This table gives computed minimum direct gaps for 13 crystals of three elements. The calculations used r2SCAN+rVV10 as implemented in VASP 6.6.1. All structures had been relaxed with rev-vdW-DF2 before these calculations. We list the mean atomic mass for reference. It derives from the formula, not from the calculations.

\begin{tabular}{lrrr}
\hline
crystal & structure & minimum direct gap (eV) & mean atomic mass (u) \\
\hline
Sb2TeSe2 & R3m & 0.39 & 105.8 \\
SnPbO2 & Pmn2\_1 & 1.93 & 89.5 \\
CdGe2I6 & P-3m1 & 2.33 & 113.2 \\
SnBi4Te7 & P-3m1 & 0.52 & 154.0 \\
B6AsN5 & P-62m & 1.22 & 17.5 \\
WMo3S8 & Pmm2 & 1.59 & 60.7 \\
WMo3Te8 & P-6m2 & 1.04 & 124.4 \\
MnPS3 & C2/m & 1.83 & 36.4 \\
ZnSn3O4 & P4mm & 1.92 & 60.7 \\
Hf2Se3S & P3m1 & 1.57 & 104.3 \\
ZrSn2Se6 & C2/m & 0.65 & 89.2 \\
AlB5P6 & Pm & 0.74 & 22.2 \\
SnPbO2 & P4mm & 2.12 & 89.5 \\
\hline
\end{tabular}

The minimum direct gap spans from 0.39 eV for Sb2TeSe2 to 2.33 eV for CdGe2I6. We find no clear trend between the mean atomic mass and the minimum direct gap. A similar mean atomic mass does not imply a similar minimum direct gap here. ZrSn2Se6 and SnPbO2 (P4mm) have mean atomic masses of 89.2 u and 89.5 u but minimum direct gaps of 0.65 eV and 2.12 eV.